For 11 crystals of two elements, the c/a ratio, density and shortest interatomic distance were calculated at the PBEsol level using the unnamed plane-wave code. The results are collected in the following table.

```
crystal                c/a  density (g/cm³)  shortest distance (Å)
MgB2 (P6/mmm)         1.14             2.68                   1.77
HfB2 (P6/mmm)         1.10            11.38                   1.81
Ni3N (P6_322)         0.93             8.32                   1.86
Cr2N (P-31m)          0.92             6.99                   1.89
V2N (P-31m)           0.93             6.31                   1.97
BeS (P4/nmm)          1.63             2.04                   2.11
Gd2O3 (P-3m1)         1.58             8.69                   2.23
Ga2Cu (P4/mmm)        2.05             7.47                   2.48
Al3Pt2 (P-3m1)        1.23             9.86                   2.50
IrGe4 (P3_121)        1.26             9.27                   2.52
Bi2Te3 (tetradymite)  6.86             8.35                   3.04
```

As a rule, though not without exception, a crystal with a larger shortest interatomic distance also has a larger c/a ratio. Compare Cr2N and MgB2: the shortest interatomic distance is 1.89 Å for Cr2N and 1.77 Å for MgB2, so Cr2N has the larger shortest interatomic distance. Its c/a ratio, however, is smaller: 0.92 against 1.14. The c/a ratio is largest for Bi2Te3 and smallest for Cr2N, at 6.86 and 0.92 respectively.